Crystals of space group Cm: density, bulk modulus, shear modulus and Poisson's ratio

These are my PET-OMat-S results from UPET for 17 crystals of space group Cm, listing the density, bulk modulus, shear modulus and Poisson's ratio of each.

```json
[
  {"crystal": "Cr2WMoN4", "density (g/cm³)": 9.89, "bulk modulus (GPa)": 311.25, "shear modulus (GPa)": 190.3, "Poisson's ratio": 0.25},
  {"crystal": "Ta5NbN6", "density (g/cm³)": 12.91, "bulk modulus (GPa)": 307.48, "shear modulus (GPa)": 179.7, "Poisson's ratio": 0.26},
  {"crystal": "Nb4C4N", "density (g/cm³)": 6.58, "bulk modulus (GPa)": 225.98, "shear modulus (GPa)": 146.6, "Poisson's ratio": 0.23},
  {"crystal": "Sc5AlInN7", "density (g/cm³)": 4.86, "bulk modulus (GPa)": 190.26, "shear modulus (GPa)": 127.7, "Poisson's ratio": 0.23},
  {"crystal": "TiNbSiGe", "density (g/cm³)": 6.19, "bulk modulus (GPa)": 127.85, "shear modulus (GPa)": 55.9, "Poisson's ratio": 0.31},
  {"crystal": "Ti2TaCo3", "density (g/cm³)": 9.18, "bulk modulus (GPa)": 166.97, "shear modulus (GPa)": 42.8, "Poisson's ratio": 0.38},
  {"crystal": "AlInBAs3", "density (g/cm³)": 4.83, "bulk modulus (GPa)": 70.99, "shear modulus (GPa)": 41.8, "Poisson's ratio": 0.25},
  {"crystal": "Co3SiSn3", "density (g/cm³)": 7.82, "bulk modulus (GPa)": 92.77, "shear modulus (GPa)": 40.6, "Poisson's ratio": 0.31},
  {"crystal": "Si3Ge3Sn2", "density (g/cm³)": 4.44, "bulk modulus (GPa)": 56.68, "shear modulus (GPa)": 36.0, "Poisson's ratio": 0.24},
  {"crystal": "Ga5InAs5P", "density (g/cm³)": 4.96, "bulk modulus (GPa)": 58.35, "shear modulus (GPa)": 35.8, "Poisson's ratio": 0.25},
  {"crystal": "Al5GaSb3P3", "density (g/cm³)": 3.62, "bulk modulus (GPa)": 58.09, "shear modulus (GPa)": 31.4, "Poisson's ratio": 0.27},
  {"crystal": "Ga3In2Sb4As", "density (g/cm³)": 5.34, "bulk modulus (GPa)": 42.60, "shear modulus (GPa)": 24.2, "Poisson's ratio": 0.26},
  {"crystal": "AlGaIn2Sb3As", "density (g/cm³)": 5.06, "bulk modulus (GPa)": 44.10, "shear modulus (GPa)": 23.6, "Poisson's ratio": 0.27},
  {"crystal": "Zn2CdHgTe4", "density (g/cm³)": 6.01, "bulk modulus (GPa)": 37.40, "shear modulus (GPa)": 16.1, "Poisson's ratio": 0.31},
  {"crystal": "Mg3Zn2CdTe6", "density (g/cm³)": 4.52, "bulk modulus (GPa)": 36.08, "shear modulus (GPa)": 14.7, "Poisson's ratio": 0.32},
  {"crystal": "Cd6Te3SeS2", "density (g/cm³)": 5.26, "bulk modulus (GPa)": 41.09, "shear modulus (GPa)": 14.2, "Poisson's ratio": 0.35},
  {"crystal": "In4AuSb5", "density (g/cm³)": 5.98, "bulk modulus (GPa)": 39.10, "shear modulus (GPa)": 8.2, "Poisson's ratio": 0.40}
]
```

Crystals with a higher bulk modulus mostly have a higher shear modulus as well, though not in every case. One case that doesn't fit is Cd6Te3SeS2 compared with Zn2CdHgTe4. The bulk modulus of Cd6Te3SeS2 is 41.09 GPa and that of Zn2CdHgTe4 is 37.40 GPa, but the shear modulus of Cd6Te3SeS2 (14.2 GPa) is lower than the 16.1 GPa of Zn2CdHgTe4. Averaged over the 4 crystals that contain nitrogen, the shear modulus is 161.1 GPa. For the rest it is 29.6 GPa. Cr2WMoN4 has the highest shear modulus in the table at 190.3 GPa, and In4AuSb5 has the lowest shear modulus at 8.2 GPa.